### Transverse speed of sound and shear modulus of crystals that contain antimony

Collected below are 13 crystals that contain antimony and their transverse speed of sound and shear modulus, each value the result of a PET-OMAD-S calculation in UPET 0.3.1.

```
crystal,structure,transverse speed of sound (km/s),shear modulus (GPa)
B4SbAs2P,Pmm2,4.428,100.52
In2Pt8Sb,P4/mmm,1.821,57.11
Y4SbP3,Pm-3m,3.187,50.53
InBSbP,P3m1,2.808,42.56
Al3InSb4,P-4m2,2.380,26.42
In4SbAsP2,P-42m,2.202,25.58
Al2InSbAs2,P3m1,2.346,25.42
Al2GaIn2Sb4As,C2,2.180,24.29
CaMgCdSb2,P3m1,2.175,23.86
Ga3InSb4,P-4m2,2.047,23.53
SbAs3Te5Se,Cm,1.719,19.18
GaAlSb2,R-3m,1.764,18.97
Mg3Sb2As2P2,Cmm2,1.585,9.31
```

As a rule, transverse speed of sound and shear modulus rise together in this table. The tendency has exceptions, among them Al2InSbAs2 and In2Pt8Sb. Although the transverse speed of sound of Al2InSbAs2 is higher, at 2.346 km/s against 1.821 km/s, its shear modulus is lower: 25.42 GPa against 57.11 GPa. For transverse speed of sound, the 5 crystals that contain phosphorus average 2.842 km/s, against 2.054 km/s for the others.